The following table contains calculated density of states near the Fermi level and work function for 7 films that contain molybdenum. The calculations used PBEsol as implemented in CP2K 2026.2.

```json
[
  {"crystal": "Nb2Mo5B14(11-20)", "crystal structure": "–", "film": "11 Å, Nb at the surface", "DOS within 0.2 eV of the Fermi level (states/eV per atom)": 0.434, "work function (eV)": 4.997},
  {"crystal": "W2Mo5B14(11-20)", "crystal structure": "–", "film": "11 Å, W at the surface", "DOS within 0.2 eV of the Fermi level (states/eV per atom)": 0.470, "work function (eV)": 5.442},
  {"crystal": "MoB2(11-20)", "crystal structure": "–", "film": "11 Å, Mo at the surface", "DOS within 0.2 eV of the Fermi level (states/eV per atom)": 0.497, "work function (eV)": 5.510},
  {"crystal": "Mo5As4(110)", "crystal structure": "I4/m", "film": "20.3 Å", "DOS within 0.2 eV of the Fermi level (states/eV per atom)": 0.513, "work function (eV)": 4.161},
  {"crystal": "MoSiGe(110)", "crystal structure": "I4mm", "film": "9.2 Å", "DOS within 0.2 eV of the Fermi level (states/eV per atom)": 0.530, "work function (eV)": 4.320},
  {"crystal": "TaW2Mo(010)", "crystal structure": "Cmm2", "film": "11.3 Å", "DOS within 0.2 eV of the Fermi level (states/eV per atom)": 0.656, "work function (eV)": 4.954},
  {"crystal": "TaMo(100)", "crystal structure": "Cmmm", "film": "6.4 Å", "DOS within 0.2 eV of the Fermi level (states/eV per atom)": 1.719, "work function (eV)": 3.871}
]
```

Where the work function is larger, the density of states near the Fermi level is mostly lower. MoB2(11-20) departs from this tendency: its work function is larger than that of Nb2Mo5B14(11-20) (5.510 eV against 4.997 eV), yet its density of states near the Fermi level is higher (0.497 states/eV per atom against 0.434 states/eV per atom). The density of states near the Fermi level is highest for TaMo(100), at 1.719 states/eV per atom, and lowest for Nb2Mo5B14(11-20), at 0.434 states/eV per atom.